We collect here the change in volume per atom and gap between filled and empty levels of 9 point defects in crystals that contain barium. r2SCAN calculations in the unnamed plane-wave code provide every value.

```
crystal    crystal structure                      defect  change in volume (%)  gap between filled and empty levels (eV)
BaMgF4                Cmc2_1                    12.5% Cl                14.072                                       6.6
BaLaAlS4              P2_1/m  Sc-doped, cell of 28 atoms                -1.686                                       2.2
Ba2YInTe5             Cmc2_1  Se-doped, cell of 36 atoms                -0.977                                       1.2
BaTiO3                  Amm2  Ni-doped, cell of 40 atoms                -1.401                                       0.9
BaSnO3      cubic perovskite                     16.7% S                12.492                                       0.7
BaCuSi2P3             P2_1/m  Ni-doped, cell of 42 atoms                -1.277                                       0.0
BaO                NiAs type                    4.17% Br                 3.226                                       0.0
BaTe               rock salt  Bi-doped, cell of 32 atoms                 0.364                                       0.0
BaZr2SnO6               Pmm2  Al-doped, cell of 40 atoms                 0.464                                       0.0
```

The change in volume per atom and the gap between filled and empty levels show no clear relation in this table.